We calculated the work function and density of states near the Fermi level of 16 films that contain phosphorus with LDA, using GPAW 26.7.0. The results are collected in the table. Structure relaxation had been done in advance, with PBEsol.

| crystal | crystal structure | film | work function (eV) | DOS within 0.2 eV of the Fermi level (states/eV per atom) |
|---|---|---|---|---|
| Ca2P(10-11) | R-3m | 14.2 Å | 2.820 | 0.556 |
| SrMn2P2(11-20) | P-3m1 | 7.5 Å | 3.543 | 0.656 |
| CaGeBP(100) | – | 8 Å, Ge at the surface | 3.931 | 0.268 |
| Ca2SiGeB2P2(100) | – | 8 Å, Si at the surface | 3.974 | 0.253 |
| BaRu2AsP(101) | – | 8 Å, P at the surface | 4.296 | 0.800 |
| BaFe2AsP(100) | I4mm | 3.8 Å | 4.530 | 0.949 |
| Nb2AsP(010) | Imm2 | 5.1 Å | 4.661 | 0.942 |
| NiSi2SbP2(010) | – | 11 Å, Sb at the surface | 4.733 | 0.432 |
| In2AsP(11-20) | R-3m | 3.9 Å | 4.812 | 0.322 |
| Ta2AsP(100) | Imm2 | 10.1 Å | 4.912 | 0.456 |
| WP(11-20) | WC type | 9.6 Å | 4.969 | 0.736 |
| MoP2(010) | Cmc2_1 | 11.1 Å | 5.077 | 0.248 |
| MoP4(001) | C2/c | 10.8 Å | 5.100 | 0.303 |
| CdGeAsP(11-20) | R3m | 6.2 Å | 5.197 | 0.326 |
| RuP(100) | Pnma | 11.0 Å | 5.205 | 0.720 |
| BeGeAsP(11-20) | R3m | 5.6 Å | 5.451 | 0.273 |

The density of states near the Fermi level was highest for BaFe2AsP(100) (0.949 states/eV per atom) and lowest for MoP2(010) (0.248 states/eV per atom). We found no clear connection between the density of states near the Fermi level and the work function of these crystals. CaGeBP(100) and BeGeAsP(11-20) were close in density of states near the Fermi level, at 0.268 states/eV per atom and 0.273 states/eV per atom, yet far apart in work function, at 3.931 eV and 5.451 eV.